Here you will find 14 crystals of three elements with their elastic constant C33, estimated Vickers hardness and longitudinal speed of sound, each value calculated using PET-OMat-S as implemented in UPET.

| crystal | structure | C33 (GPa) | estimated Vickers hardness (GPa) | longitudinal speed of sound (km/s) |
|---|---|---|---|---|
| Si4GeC5 | P3m1 | 503 | 26.33 | 10.72 |
| Al3Ga4N7 | R3m | 391 | 17.22 | 8.27 |
| Si14GeSn | P-42m | 137 | 8.40 | 7.38 |
| Ga3P2N | P3m1 | 197 | 7.83 | 5.93 |
| In2BP3 | I-4m2 | 141 | 5.75 | 5.40 |
| Al2SbAs | P3m1 | 117 | 4.83 | 5.06 |
| In6PN5 | P3m1 | 183 | 6.38 | 5.05 |
| AlGa2As3 | R3 | 136 | 5.86 | 4.98 |
| In6AsP5 | P3m1 | 115 | 4.54 | 4.50 |
| Ga5SbAs4 | R3m | 117 | 5.37 | 4.49 |
| AlGa4Sb5 | I-4 | 75 | 4.54 | 4.14 |
| In7As5P2 | R3m | 100 | 4.12 | 4.12 |
| In2SbP | P-4m2 | 67 | 3.61 | 3.91 |
| GaIn3Sb4 | R3m | 75 | 2.73 | 3.42 |

The estimated Vickers hardness spans a range from 2.73 GPa for GaIn3Sb4 up to 26.33 GPa for Si4GeC5, which mark the lowest and highest values in the set. There is a general tendency for a higher estimated Vickers hardness to go with a higher elastic constant C33. Do not expect it to hold for every pair. There are exceptions, Si14GeSn among them. Its estimated Vickers hardness (8.40 GPa) is higher than that of In6PN5 (6.38 GPa), while its elastic constant C33 (137 GPa) is lower than that of In6PN5 (183 GPa).